# Computed estimated Vickers hardness, transverse speed of sound and density of crystals of space group P3m1

This memo reports estimated Vickers hardness, transverse speed of sound and density for 7 crystals of space group P3m1. All values come from r2SCAN calculations in the unnamed plane-wave code.

```
crystal     estimated Vickers hardness (GPa)  transverse speed of sound (km/s)  density (g/cm³)
Ga6SbAs5                                   7                             2.850              5.3
GaBSb2                                     7                             2.836              5.8
Si4GeSn                                    8                             3.873              3.7
GaIn2SbAs2                                 4                             2.295              5.5
Al2GaN3                                   19                             5.423              4.3
GaIn5SbAs5                                 4                             2.223              5.5
Al2GaAs2P                                  7                             3.547              3.8
```

The transverse speed of sound and the density mostly move in opposite directions across the table. The trend fails for GaBSb2 against GaIn5SbAs5: GaBSb2 leads in transverse speed of sound (2.836 km/s against 2.223 km/s), but its density is higher (5.8 g/cm³ against 5.5 g/cm³).

Splitting the table, the 4 crystals that contain antimony give a mean density of 5.5 g/cm³, the remaining ones 3.9 g/cm³. GaBSb2 tops the table in density with 5.8 g/cm³. Si4GeSn sits at the bottom with 3.7 g/cm³.